Here we look at 6 sheets that contain tellurium. The table shows their mean nearest-neighbour distance, density of states near the Fermi level, band gap and work function. We calculated these values with LDA, using Quantum ESPRESSO.

\begin{tabular}{lrrrrr}
\hline
crystal & form & mean nearest-neighbour distance (Å) & DOS within 0.2 eV of the Fermi level (states/eV per atom) & band gap (eV) & work function (eV) \\
\hline
VTe2 & single layer & 2.65 & 0.828 & 0.000 & 4.86 \\
ZrTe2 & 3 layers & 2.86 & 0.330 & 0.000 & 5.12 \\
TaTe2 & single layer & 2.77 & 1.011 & 0.000 & 5.12 \\
NbTe2 & single layer & 2.77 & 1.141 & 0.000 & 5.22 \\
In2Te3 & single layer & 2.89 & 0.407 & 0.000 & 5.49 \\
ReTe2 & single layer & 2.67 & 0.793 & 0.000 & 3.97 \\
\hline
\end{tabular}

Which crystal has the largest mean nearest-neighbour distance? The answer is In2Te3, with 2.89 Å. The smallest mean nearest-neighbour distance is found for VTe2, with 2.65 Å. The mean nearest-neighbour distance and the work function tend to move together. Where the mean nearest-neighbour distance is larger, the work function is usually larger too. A few crystals may not follow this. The trend has exceptions, and ZrTe2 and NbTe2 are one example. ZrTe2 has a larger mean nearest-neighbour distance than NbTe2 (2.86 Å versus 2.77 Å). Still, the work function of ZrTe2 is smaller (5.12 eV versus 5.22 eV).